GPAW 26.7.0 was used with MS2 for all entries. The table holds ionisation energy, effective electron mass and mean nearest-neighbour distance. It covers 10 sheets that contain sulfur.

```
crystal,ionisation energy (eV),electron mass (mₑ),mean nearest-neighbour distance (Å)
SnS2,7.064,0.39,2.5663
ZrS2,6.769,0.54,2.5655
GaS,6.501,0.56,2.3470
SnSeS,6.394,0.35,2.6207
ZrSeS,6.209,0.47,2.6061
HfSeS,6.061,0.39,2.5822
WS2,5.859,0.31,2.4066
GeS,5.328,0.35,2.4021
SnS,4.846,0.21,2.5631
PbS,4.521,0.16,2.6620
```

Among these crystals, SnS2 has the highest ionisation energy. PbS has the lowest one. The effective electron mass and the ionisation energy tend to rise together. A larger effective electron mass usually comes with a higher ionisation energy. Some crystals may not follow. An exception is GaS compared with SnS2. Its effective electron mass is larger: 0.56 mₑ versus 0.39 mₑ. Its ionisation energy is lower: 6.501 eV versus 7.064 eV.